Calculated formation energy and band gap for crystals that contain oxygen

For 8 crystals that contain oxygen, we calculated the formation energy and band gap with AM05 in SIESTA, and the results are collected below.

\begin{tabular}{lrr}
\hline
crystal & formation energy (eV/atom) & band gap (eV) \\
\hline
KCoO4 (I4\_1/a) & -0.7125 & 0.3 \\
CdO (rock salt) & -1.1158 & 0.0 \\
ZrO2 (rutile) & -3.4392 & 3.5 \\
PbTiO3 (R3m) & -2.3918 & 2.2 \\
MgTi2O5 (Pmmn) & -3.0182 & 3.0 \\
TaPO (P2\_1/c) & -1.4272 & 0.0 \\
HfO2 (Pca2\_1) & -3.5874 & 4.3 \\
LaYNb2O8 (I-4) & -3.2810 & 3.8 \\
\hline
\end{tabular}

On the whole, crystals with a larger band gap have a lower formation energy, though the trend is not strict. This does not hold for KCoO4 and TaPO. The band gap of KCoO4 is larger (0.3 eV against 0.0 eV), but its formation energy of −0.7125 eV/atom is higher than the −1.4272 eV/atom of TaPO.

The band gaps here come from AM05, which usually gives smaller values than experiment.